A look at crystals that contain selenium through their band gaps

Using GPAW and the PBE method, we computed the band gaps for 10 crystals that contain selenium, and the table gathers them in one place. These calculations start from structures that had already been relaxed, using r2SCAN rather than the method applied here. Only the mean atomic mass does not come from the calculations, since it is determined by the formula. The band gaps that PBE produces are typically somewhat smaller than measured values.

```
crystal        structure  band gap (eV)  mean atomic mass (u)
BeSe            P4_2/mnm          4.105                    44
Be4Se3S            P-43m          2.595                    38
Zn3Se2S           Cmc2_1          1.619                    64
Ba4Se3S5              P1          1.185                    79
ZnCdTeSe             R3m          0.698                    96
ScTlSe2             R-3m          0.579                   102
Zn2Cd3HgSe6           Cm          0.367                    95
Sn3Pb5Se8           P2/m          0.000                   126
HgSe         zinc blende          0.000                   140
Hg2SeS                Cm          0.000                   128
```

Crystals with a larger band gap tend to have a lower mean atomic mass. The tendency does not hold everywhere. Compared with Be4Se3S, BeSe has a larger band gap (4.105 eV against 2.595 eV) but a higher mean atomic mass (44 u against 38 u). The 3 crystals that contain mercury have a mean band gap of 0.122 eV, while the rest average 1.540 eV.